Results for crystals of space group P3m1: longitudinal speed of sound, elastic constant C33, lattice parameter a and elastic constant C44

Listed below are the calculated longitudinal speed of sound, elastic constant C33, lattice parameter a and elastic constant C44 of 11 crystals of space group P3m1. All values come from PET-OMAD-S+D3(BJ) calculations carried out in UPET.

```json
[
  {"crystal": "ZnSiN2", "longitudinal speed of sound (km/s)": 8.0, "C33 (GPa)": 408.9, "a (Å)": 3.02, "C44 (GPa)": 71},
  {"crystal": "Sc2AlInN4", "longitudinal speed of sound (km/s)": 6.7, "C33 (GPa)": 143.8, "a (Å)": 3.42, "C44 (GPa)": 50},
  {"crystal": "Al3In5P4N4", "longitudinal speed of sound (km/s)": 5.5, "C33 (GPa)": 192.7, "a (Å)": 3.67, "C44 (GPa)": 31},
  {"crystal": "CdZnS2", "longitudinal speed of sound (km/s)": 4.6, "C33 (GPa)": 129.9, "a (Å)": 3.89, "C44 (GPa)": 19},
  {"crystal": "AlIn2P3", "longitudinal speed of sound (km/s)": 5.3, "C33 (GPa)": 138.3, "a (Å)": 4.02, "C44 (GPa)": 28},
  {"crystal": "MgZn5Te3S3", "longitudinal speed of sound (km/s)": 4.4, "C33 (GPa)": 108.6, "a (Å)": 4.04, "C44 (GPa)": 20},
  {"crystal": "MgCdHgS3", "longitudinal speed of sound (km/s)": 4.0, "C33 (GPa)": 91.6, "a (Å)": 4.05, "C44 (GPa)": 13},
  {"crystal": "AlIn2AsP2", "longitudinal speed of sound (km/s)": 4.9, "C33 (GPa)": 132.7, "a (Å)": 4.06, "C44 (GPa)": 27},
  {"crystal": "ZnCdSe2", "longitudinal speed of sound (km/s)": 3.9, "C33 (GPa)": 107.5, "a (Å)": 4.07, "C44 (GPa)": 16},
  {"crystal": "Zn5CdTe3Se3", "longitudinal speed of sound (km/s)": 3.8, "C33 (GPa)": 112.2, "a (Å)": 4.11, "C44 (GPa)": 18},
  {"crystal": "Zn3Te2Se", "longitudinal speed of sound (km/s)": 3.9, "C33 (GPa)": 116.7, "a (Å)": 4.13, "C44 (GPa)": 20}
]
```

Among these crystals, the lattice parameter a of Zn3Te2Se is the largest, at 4.13 Å. That of ZnSiN2 is the smallest, at 3.02 Å. The longitudinal speed of sound broadly runs against the lattice parameter a: where the lattice parameter a is larger, the longitudinal speed of sound is mostly lower. One exception concerns AlIn2AsP2 and MgZn5Te3S3. The lattice parameter a is larger for AlIn2AsP2 (4.06 Å) than for MgZn5Te3S3 (4.04 Å), while the longitudinal speed of sound of AlIn2AsP2, at 4.9 km/s, is higher than that of MgZn5Te3S3, at 4.4 km/s. Averaged over the 3 crystals that contain nitrogen, the lattice parameter a is 3.37 Å. For the remaining crystals the mean is 4.05 Å.